## Calculated Fermi velocity, net spin moment per atom and degree of spin polarisation near the Fermi level of crystals of three elements

For 7 crystals of three elements, the Fermi velocity, net spin moment per atom and degree of spin polarisation near the Fermi level were calculated with SCAN, using VASP, and are given below. The crystal structures had been relaxed with PBE before these calculations. The mean atomic mass was obtained from the formula of each crystal, not from the calculations.

```json
[
  {"crystal": "NbVC2 (P-6m2)", "mean Fermi velocity (×10⁵ m/s)": 3.408, "net moment per atom (μB)": 0.3, "mean atomic mass (u)": 42.0, "degree of spin polarisation (%)": 13.1},
  {"crystal": "CrWN2 (P-6m2)", "mean Fermi velocity (×10⁵ m/s)": 2.415, "net moment per atom (μB)": 0.5, "mean atomic mass (u)": 66.0, "degree of spin polarisation (%)": 75.0},
  {"crystal": "DyPdBi (half-Heusler)", "mean Fermi velocity (×10⁵ m/s)": 0.557, "net moment per atom (μB)": 1.6, "mean atomic mass (u)": 159.3, "degree of spin polarisation (%)": 93.0},
  {"crystal": "RbMnTe2 (I-4m2)", "mean Fermi velocity (×10⁵ m/s)": 4.085, "net moment per atom (μB)": 1.0, "mean atomic mass (u)": 98.9, "degree of spin polarisation (%)": 100.0},
  {"crystal": "Co2CuAg (P-6m2)", "mean Fermi velocity (×10⁵ m/s)": 5.378, "net moment per atom (μB)": 0.9, "mean atomic mass (u)": 72.3, "degree of spin polarisation (%)": 43.1},
  {"crystal": "HfVP2 (Imm2)", "mean Fermi velocity (×10⁵ m/s)": 2.279, "net moment per atom (μB)": 0.2, "mean atomic mass (u)": 72.8, "degree of spin polarisation (%)": 41.2},
  {"crystal": "TiTaAg2 (P4/mmm)", "mean Fermi velocity (×10⁵ m/s)": 4.998, "net moment per atom (μB)": 0.2, "mean atomic mass (u)": 111.1, "degree of spin polarisation (%)": 14.2}
]
```

The degree of spin polarisation near the Fermi level and the Fermi velocity appeared unrelated across the table. The highest Fermi velocity in the table, 5.378 ×10⁵ m/s, was found for Co2CuAg. The lowest, 0.557 ×10⁵ m/s, was found for DyPdBi.